**Band gap and electron affinity of films that contain lithium**

This table gives calculated values of the band gap and electron affinity for 14 films that contain lithium, obtained with PBE in VASP 6.6.1.

| crystal | crystal structure | film | band gap (eV) | electron affinity (eV) |
|---|---|---|---|---|
| LiAgSi4N6(110) | – | 9 Å, Ag at the surface | 1.880 | 2.779 |
| NaLiC2(100) | Imm2 | 4.1 Å | 3.778 | 0.888 |
| Li2Se(110) | antifluorite | 17.0 Å | 3.137 | 2.133 |
| Li2NbSbO6(11-20) | R-3 | 5.2 Å | 2.447 | 4.132 |
| Li2ICl(11-20) | R-3m | 4.0 Å | 4.377 | 2.086 |
| Li3PS4(100) | I-42m | 5.6 Å | 2.682 | 3.037 |
| LiI(110) | rock salt | 12.8 Å | 3.779 | 2.148 |
| LiBC5(010) | – | 12 Å, C at the surface | 0.264 | 4.954 |
| LiH(001) | rock salt | 16.1 Å | 2.373 | 1.725 |
| LiAlS2(11-20) | R3m | 9.5 Å | 2.150 | 3.795 |
| Li2Ga2Se3S(11-20) | – | 8 Å, S at the surface | 1.410 | 4.353 |
| LiGaO2(110) | P4/mmm | 6.4 Å | 0.420 | 5.158 |
| Li2O(110) | antifluorite | 14.7 Å | 3.449 | 1.429 |
| LiC(100) | Immm | 5.4 Å | 3.363 | 2.575 |

The electron affinity is largest for LiGaO2(110) (5.158 eV) and smallest for NaLiC2(100) (0.888 eV). As a rule, a larger electron affinity goes with a smaller band gap, though not in every case. The tendency does not hold for LiC(100) and LiH(001). The electron affinity of LiC(100), 2.575 eV, is larger than that of LiH(001), 1.725 eV, but its band gap, 3.363 eV, is larger than the 2.373 eV of LiH(001).